The table we put together listed the density and elastic constant C33 of 17 crystals of three elements, all calculated with SevenNet-0 in SevenNet.

```json
[
  {"crystal": "MgCdSe2", "structure": "P-4m2", "density (g/cm³)": 4.307, "C33 (GPa)": 54},
  {"crystal": "Mg2Zn3O5", "structure": "I-4m2", "density (g/cm³)": 4.360, "C33 (GPa)": 145},
  {"crystal": "Si4GeSn3", "structure": "R3", "density (g/cm³)": 4.669, "C33 (GPa)": 80},
  {"crystal": "NaSbSe2", "structure": "R-3m", "density (g/cm³)": 4.721, "C33 (GPa)": 52},
  {"crystal": "Si2Ge3Sn3", "structure": "P3m1", "density (g/cm³)": 4.784, "C33 (GPa)": 82},
  {"crystal": "MgCo7O8", "structure": "P3m1", "density (g/cm³)": 4.791, "C33 (GPa)": 134},
  {"crystal": "Sn2SeS", "structure": "R-3m", "density (g/cm³)": 5.473, "C33 (GPa)": 64},
  {"crystal": "InBN2", "structure": "P-4m2", "density (g/cm³)": 6.177, "C33 (GPa)": 304},
  {"crystal": "GeSn6C5", "structure": "P3m1", "density (g/cm³)": 6.471, "C33 (GPa)": 150},
  {"crystal": "TiNb2C3", "structure": "P-3m1", "density (g/cm³)": 6.764, "C33 (GPa)": 403},
  {"crystal": "FeMoB2", "structure": "I4_1md", "density (g/cm³)": 7.622, "C33 (GPa)": 305},
  {"crystal": "Pd4Si3Ge", "structure": "R3", "density (g/cm³)": 8.081, "C33 (GPa)": 168},
  {"crystal": "LaLuO3", "structure": "P3m1", "density (g/cm³)": 8.145, "C33 (GPa)": 144},
  {"crystal": "Fe2Co2Ni", "structure": "R3m", "density (g/cm³)": 8.524, "C33 (GPa)": 348},
  {"crystal": "HfRhSi", "structure": "P-62m", "density (g/cm³)": 10.776, "C33 (GPa)": 214},
  {"crystal": "NbRh6Mo", "structure": "P-6m2", "density (g/cm³)": 11.370, "C33 (GPa)": 360},
  {"crystal": "Co3Pt4Sn4", "structure": "P3m1", "density (g/cm³)": 12.889, "C33 (GPa)": 208}
]
```

When we lined up elastic constant C33 against density, the crystals with a higher elastic constant C33 mostly had a higher density too, though not in every case. Take TiNb2C3 and Co3Pt4Sn4. TiNb2C3 had a higher elastic constant C33 (403 GPa vs. 208 GPa) but a lower density (6.764 g/cm³ vs. 12.889 g/cm³), which went against the trend. Averaged over the 3 crystals that contain magnesium, the density came to 4.486 g/cm³, and over the rest to 7.605 g/cm³. Looking down the density column, Co3Pt4Sn4 came out on top with 12.889 g/cm³, while MgCdSe2 was at the other end with 4.307 g/cm³. With almost equal elastic constants C33 (145 GPa for Mg2Zn3O5, 144 GPa for LaLuO3), the two still differed clearly in density, 4.360 g/cm³ against 8.145 g/cm³.